Change in volume per atom and distance to the site's neighbours for a set of point defects in crystals that contain silicon

This table covers 14 point defects in crystals that contain silicon. The change in volume per atom and distance to the site's neighbours shown for each were calculated with PET-OMat-S, with UPET as the code.

```
crystal	crystal structure	defect	change in volume (%)	mean distance to neighbours (Å)
Si3Ge	Fmm2	8.33% P	-0.61	2.39
Cu4SiGeO8	I-4	6.25% N	-0.13	1.75
ZrTiSi4	F222	Ta-doped, cell of 36 atoms	-1.28	2.72
Si2GeSn	P3m1	Al-doped, cell of 36 atoms	0.54	2.57
SiGe3Sn2N8	R-3m	Bi-doped, cell of 28 atoms	2.03	2.16
WSi2	I4/mmm	5.56% Ni, −3.6% biaxial strain in the (001) plane	0.88	2.58
Zr3Ti5Si8	Pm	20% Ag	1.75	2.75
Si7Ge9	P3m1	In-doped, cell of 48 atoms	0.96	2.58
ZrNb3Si2C6	P3m1	4.17% N	-0.46	1.81
NiSi2	fluorite	6.25% Zn	1.83	2.47
SiGe	R3m	25% Mn, +2.4% biaxial strain in the (0001) plane	-1.11	2.40
HfSi	Pnma	Ta-doped, cell of 32 atoms	-0.75	2.73
Ti2Pt2SiGe	P-4m2	Co-doped, cell of 24 atoms	-1.84	2.46
NbSi2	P6_422	Mo-doped, cell of 27 atoms	-1.02	2.69
```

The change in volume per atom does not follow the distance to the site's neighbours in any obvious way here. For Ta-doped ZrTiSi4 the distance to the site's neighbours is 2.72 Å and for Zr3Ti5Si8 with 20% Ag it is 2.75 Å, which is nearly the same. The changes in volume per atom differ clearly, though, at -1.28 % and 1.75 %.